**Volume per atom and density of crystals that contain barium**

The table that follows gathers 9 crystals that contain barium together with their volume per atom and density. The values are not measured but calculated, with PET-OMat-S as implemented in UPET 0.3.1. Unlike the other columns, the mean atomic mass requires no calculation of the kind described here, since it is fixed by the formula.

```json
[
  {"crystal": "Ba2Al4AsP3 (P2_1)", "mean atomic mass (u)": 55.0, "volume per atom (Å³)": 25.2, "density (g/cm³)": 3.627},
  {"crystal": "Ba2NbSnO6 (P4/mmm)", "mean atomic mass (u)": 58.2, "volume per atom (Å³)": 14.8, "density (g/cm³)": 6.512},
  {"crystal": "BaEuHf2O6 (P4/mmm)", "mean atomic mass (u)": 74.2, "volume per atom (Å³)": 14.5, "density (g/cm³)": 8.529},
  {"crystal": "Ba2WPbO6 (I4/m)", "mean atomic mass (u)": 76.2, "volume per atom (Å³)": 16.8, "density (g/cm³)": 7.532},
  {"crystal": "BaCrTeS (Pmm2)", "mean atomic mass (u)": 87.2, "volume per atom (Å³)": 29.5, "density (g/cm³)": 4.916},
  {"crystal": "BaGe (Cmcm)", "mean atomic mass (u)": 105.0, "volume per atom (Å³)": 34.1, "density (g/cm³)": 5.109},
  {"crystal": "BaLa3Sb3S (P-6m2)", "mean atomic mass (u)": 118.9, "volume per atom (Å³)": 40.0, "density (g/cm³)": 4.936},
  {"crystal": "BaSrPt2AsP (P3m1)", "mean atomic mass (u)": 120.2, "volume per atom (Å³)": 24.5, "density (g/cm³)": 8.145},
  {"crystal": "Ba2ZrHfTe6 (P-3m1)", "mean atomic mass (u)": 131.0, "volume per atom (Å³)": 35.0, "density (g/cm³)": 6.210}
]
```

A higher density goes, in most cases, with a smaller volume per atom. I note an exception in Ba2ZrHfTe6 and Ba2Al4AsP3. Although Ba2ZrHfTe6 has a higher density (6.210 g/cm³) than Ba2Al4AsP3 (3.627 g/cm³), its volume per atom of 35.0 Å³ is larger than the 25.2 Å³ found for Ba2Al4AsP3. Despite the larger volume per atom, Ba2ZrHfTe6 is denser than Ba2Al4AsP3. The reason is the mean atomic mass, 131.0 u for Ba2ZrHfTe6 and 55.0 u for Ba2Al4AsP3. Similar densities do not imply similar volumes per atom, as BaCrTeS and BaLa3Sb3S show: 4.916 g/cm³ and 4.936 g/cm³ in density, but 29.5 Å³ and 40.0 Å³ in volume per atom. Averaged over the 3 crystals that contain oxygen, the volume per atom is 15.4 Å³. For the remaining crystals the mean is 31.4 Å³.